Listed below are 11 point defects in crystals that contain sulfur with their distance to the site's neighbours, gap between filled and empty levels and change in volume per atom, as obtained from HSE06+D3(BJ) calculations in the unnamed code.

| crystal | crystal structure | defect | mean distance to neighbours (Å) | gap between filled and empty levels (eV) | change in volume (%) |
|---|---|---|---|---|---|
| Bi3Te2S | P-3m1 | Sb-doped, cell of 36 atoms | 3.0501 | 0.08 | −0.39 |
| TiS2 | CdI2 type | Sb-doped, cell of 27 atoms | 2.7936 | 0.00 | −0.38 |
| HfS3 | P2_1/m | Si-doped, cell of 32 atoms | 2.7521 | 0.69 | 0.51 |
| HfS2 | CdI2 type | Se-doped, cell of 27 atoms | 2.6472 | 1.51 | 0.76 |
| Hf2PtS6 | P-3m1 | As-doped, cell of 36 atoms | 2.6422 | 0.00 | −0.67 |
| NbS3 | P-1 | 12.5% Zr | 2.5898 | 0.00 | −0.22 |
| SnS2 | R-3m | Zr-doped, cell of 36 atoms | 2.5635 | 1.46 | 0.14 |
| Zn2In2S5 | R3m | Cd-doped, cell of 36 atoms | 2.4902 | 1.21 | 1.06 |
| SiS2 | P2_1/c | 25% In | 2.4764 | 1.04 | 2.56 |
| S | P3_221 | Co-doped, cell of 27 atoms | 2.2385 | 1.90 | −1.99 |
| GeS2 | P4_2/nmc | Si-doped, cell of 24 atoms | 2.1415 | 2.40 | −0.72 |

Although the distance to the site's neighbours is almost equal for Se-doped HfS2 and As-doped Hf2PtS6, at 2.6472 Å and 2.6422 Å, the gap between filled and empty levels differs markedly: 1.51 eV for Se-doped HfS2 against 0.00 eV for As-doped Hf2PtS6. A tendency is seen for the gap between filled and empty levels to be smaller where the distance to the site's neighbours is larger. One deviation is found for Si-doped HfS3 and NbS3 with 12.5% Zr. The distance to the site's neighbours is 2.7521 Å for Si-doped HfS3 and 2.5898 Å for NbS3 with 12.5% Zr, while the gap between filled and empty levels is 0.69 eV and 0.00 eV, so the gap between filled and empty levels of Si-doped HfS3 is larger despite its larger distance to the site's neighbours.